**Mean nearest-neighbour distance and density of crystals that contain antimony**

For 20 crystals that contain antimony we calculated the mean nearest-neighbour distance and density with SevenNet-0 in SevenNet, and the results are gathered in the table below. Unlike the other columns, the mean atomic mass comes straight from the formula rather than from the calculations.

```
crystal          structure  mean nearest-neighbour distance (Å)  mean atomic mass (u)  density (g/cm³)
TaSbO5                Cmcm                               1.9157                    55             4.77
SbO2F             P4_2/mmc                               1.9509                    43             4.74
RbV2SbO6             I-42m                               2.0770                    41             5.61
Na2NbSbO6              R-3                               2.0789                    36             4.86
K2TaSbO6             Fm-3m                               2.1750                    48             6.08
GaSbN2                R-3m                               2.2543                    55             7.31
BSb            zinc blende                               2.2849                    66             5.99
Al5InSbAs4P             Cm                               2.4676                    59             3.91
Al2Ga4Sb3P3          P-4m2                               2.4735                    66             4.41
Ga5Sb2As3             Imm2                               2.5206                    82             5.21
VFeSb         half-Heusler                               2.5212                    76             7.69
Ga3Sb2P               P3m1                               2.5261                    81             5.01
Al3Sb2P               P3m1                               2.5264                    59             3.69
Ga4InSb4P               Cm                               2.5948                    91             5.19
Al4Sb3As               R3m                               2.6045                    69             4.00
Al4In2Sb4AsP          P3m1                               2.6095                    78             4.42
In3Sb2P               P3m1                               2.7184                   103             5.17
Mg3SbAs               Pmm2                               2.7328                    54             3.34
Mg6BiSbAs2            Fmm2                               2.7364                    63             3.82
HgSbTe2              P-6m2                               3.0355                   144             6.32
```

The largest mean nearest-neighbour distance in the table belongs to HgSbTe2 (3.0355 Å), and the smallest to TaSbO5 (1.9157 Å). The mean atomic mass and the mean nearest-neighbour distance broadly move together here, with a higher mean atomic mass typically paired with a larger mean nearest-neighbour distance. The tendency does not hold for Ga5Sb2As3 and Mg3SbAs. Although the mean atomic mass of Ga5Sb2As3 is higher (82 u against 54 u), its mean nearest-neighbour distance is smaller than that of Mg3SbAs (2.5206 Å against 2.7328 Å). Although the mean atomic mass of TaSbO5 (55 u) is almost equal to that of Mg3SbAs (54 u), the two crystals differ markedly in mean nearest-neighbour distance: 1.9157 Å against 2.7328 Å. The series Al3Sb2P 2.5264 Å, Ga3Sb2P 2.5261 Å, In3Sb2P 2.7184 Å replaces one element by the next heavier one in its group, but the mean nearest-neighbour distance neither rises nor falls all the way.